The table lists the formation energy and band gap of 11 crystals of space group Pmn2_1 that contain tellurium, all calculated with PBEsol in Quantum ESPRESSO.

| crystal | formation energy (eV/atom) | band gap (eV) |
|---|---|---|
| OsSnTe | 0.03 | 0.52 |
| FeTeS | -0.36 | 0.28 |
| Hg2TeS | -0.12 | 0.00 |
| Mg2TeS | -1.09 | 1.72 |
| Mg2TeSe | -1.00 | 1.89 |
| Ba2CdHgTe4 | -0.98 | 0.88 |
| VSbTe4 | -0.05 | 0.00 |
| Zn2TeSe | -0.50 | 0.78 |
| TaBiTe4 | -0.16 | 0.00 |
| GaInTe2 | -0.23 | 0.00 |
| CdPbTe2 | -0.28 | 0.00 |

Sorting the table by band gap shows the formation energy decreasing for the most part. A departure from this is found for OsSnTe and GaInTe2. Although the band gap of OsSnTe is larger (0.52 eV versus 0.00 eV), its formation energy is higher (0.03 eV/atom versus -0.23 eV/atom).